### Table of density and mean nearest-neighbour distance for crystals that contain selenium

This entry lists 9 crystals that contain selenium together with their density and mean nearest-neighbour distance, which I obtained from MACE-MPA-0 calculations in MACE.

```json
[
  {"crystal": "Ca4Sb2Se", "structure": "P-6m2", "density (g/cm³)": 3.3, "mean nearest-neighbour distance (Å)": 2.9952},
  {"crystal": "ZnCd5Se3S3", "structure": "P3m1", "density (g/cm³)": 4.9, "mean nearest-neighbour distance (Å)": 2.5716},
  {"crystal": "Zn5TeSe4", "structure": "I-4m2", "density (g/cm³)": 5.1, "mean nearest-neighbour distance (Å)": 2.5166},
  {"crystal": "Sc2GeTe3Se", "structure": "Imm2", "density (g/cm³)": 5.2, "mean nearest-neighbour distance (Å)": 2.7779},
  {"crystal": "NaAgSe", "structure": "P4/nmm", "density (g/cm³)": 5.2, "mean nearest-neighbour distance (Å)": 2.8678},
  {"crystal": "SrHfSe3", "structure": "cubic perovskite", "density (g/cm³)": 6.0, "mean nearest-neighbour distance (Å)": 2.8127},
  {"crystal": "NiCuTeSe", "structure": "R3m", "density (g/cm³)": 7.6, "mean nearest-neighbour distance (Å)": 2.5534},
  {"crystal": "ThPSe", "structure": "P4/nmm", "density (g/cm³)": 8.2, "mean nearest-neighbour distance (Å)": 2.9540},
  {"crystal": "HgPbSeS", "structure": "P4/mmm", "density (g/cm³)": 8.2, "mean nearest-neighbour distance (Å)": 2.9340}
]
```

There is no clear tendency linking the mean nearest-neighbour distance to the density among these crystals. The largest mean nearest-neighbour distance here belongs to Ca4Sb2Se, at 2.9952 Å. At the other end is Zn5TeSe4, with 2.5166 Å.